Below are 9 crystals of space group P6/mmm with their density of states near the Fermi level, shear modulus, Debye temperature and c-axis thermal expansion coefficient at 300 K. All values are calculated, with PBEsol in Quantum ESPRESSO.

| crystal | DOS within 0.2 eV of the Fermi level (states/eV per atom) | shear modulus (GPa) | elastic Debye temperature (K) | c-axis thermal expansion coefficient at 300 K (×10⁻⁶/K) |
|---|---|---|---|---|
| TiB2 | 0.12 | 270.3 | 1231.8 | 7 |
| VB2 | 0.39 | 257.2 | 1163.7 | 9 |
| MgB2 | 0.23 | 124.4 | 1055.2 | 14 |
| ZrB2 | 0.10 | 243.3 | 947.0 | 6 |
| YB2 | 0.33 | 161.0 | 800.3 | 7 |
| Ti | 0.96 | 64.2 | 475.4 | 4 |
| YGa2 | 0.42 | 59.0 | 370.8 | 16 |
| Zr | 0.97 | 45.6 | 306.0 | 0 |
| LaHg2 | 0.69 | 29.6 | 179.1 | 46 |

No crystal here has a density of states near the Fermi level above that of Zr (0.97 states/eV per atom) or below that of ZrB2 (0.10 states/eV per atom). The shear modulus and the density of states near the Fermi level tend to move in opposite directions, with some exceptions. I note VB2 and MgB2 as one departure from the rule. The shear modulus of VB2 (257.2 GPa) is higher than that of MgB2 (124.4 GPa), and still its density of states near the Fermi level, 0.39 states/eV per atom, is higher than 0.23 states/eV per atom. A mean density of states near the Fermi level of 0.23 states/eV per atom is found for the 5 crystals that contain boron, against 0.76 states/eV per atom for the remaining ones.